We calculate the minimum direct gaps of 15 crystals that contain oxygen with SCAN, running VASP, and collect the results in this table. We take the crystal structures from relaxations carried out with PBE. We derive the mean atomic mass from the chemical formula, not from the calculations.

```
crystal    structure  mean atomic mass (u)  minimum direct gap (eV)
LaCuSeO       P4/nmm                  74.4                     1.89
HfO2        P4_2/mnm                  70.2                     4.24
Hf3TiO8        P-4m2                  59.3                     2.66
BaZrO3        I4/mcm                  55.3                     3.67
Ba2ScNbO6       Amm2                  50.9                     2.16
MgCd2GeO4       Amm2                  48.2                     0.76
SrZrO3        I4/mcm                  45.4                     4.21
LuYAl2O6         R32                  41.4                     5.93
AlInO3        I4/mcm                  38.0                     1.14
ZrHfSi2O8       C222                  37.8                     4.08
YScO3       P6_3/mmc                  36.4                     3.66
ScNbO4          Cmmm                  33.6                     2.61
TiFeO3           R3c                  30.3                     0.69
AlGaO3           R-3                  28.9                     4.53
SiGeO4          P2_1                  27.5                     4.50
```

We see no clear link between the minimum direct gap and the mean atomic mass across this table. LuYAl2O6 has the largest minimum direct gap in the table, at 5.93 eV, and TiFeO3 has the smallest, at 0.69 eV. With minimum direct gaps of 4.24 eV and 4.21 eV, HfO2 and SrZrO3 are almost alike in this respect. Their mean atomic masses, 70.2 u and 45.4 u, are not. These calculations do not show whether all of these crystals can be made, and some exist only on paper.